**Results for films that contain iron: surface energy, net spin moment per atom and work function**

The table below lists the surface energy, net spin moment per atom and work function of 9 films that contain iron, calculated with PBE in GPAW.

```
crystal       crystal structure    film  surface energy (J/m²)  net moment per atom (μB)  work function (eV)
FeNiB2(010)                Amm2   7.3 Å                    2.9                     0.347                4.69
FeCoB2(010)                Amm2   4.3 Å                    3.2                     0.541                4.68
FeNiPt2(110)             P4/mmm   5.8 Å                    2.1                     1.188                5.09
FeSe(10-10)            wurtzite  13.5 Å                   -0.4                     1.265                4.98
ZnFeCo2(110)             P4/mmm   4.0 Å                    1.8                     1.451                4.46
Fe2NiCu(110)             P4/mmm   5.4 Å                    2.1                     1.637                4.51
FeNi(11-20)             WC type   6.3 Å                    2.2                     1.772                4.27
FeCo3(110)               P4/mmm   7.1 Å                    2.5                     1.992                4.55
Mn2FeGe(100)               Ama2   4.2 Å                    1.8                     2.182                4.46
```

With 2.182 μB, the net spin moment per atom of Mn2FeGe(100) is the largest in the table. That of FeNiB2(010), 0.347 μB, is the smallest. The net spin moment per atom and the work function tend to move in opposite directions: where the net spin moment per atom is larger, the work function is mostly smaller. The comparison of FeCo3(110) with ZnFeCo2(110) departs from the trend: the net spin moment per atom is 1.992 μB for FeCo3(110) and 1.451 μB for ZnFeCo2(110), but the work function is 4.55 eV and 4.46 eV, so FeCo3(110) has the larger value.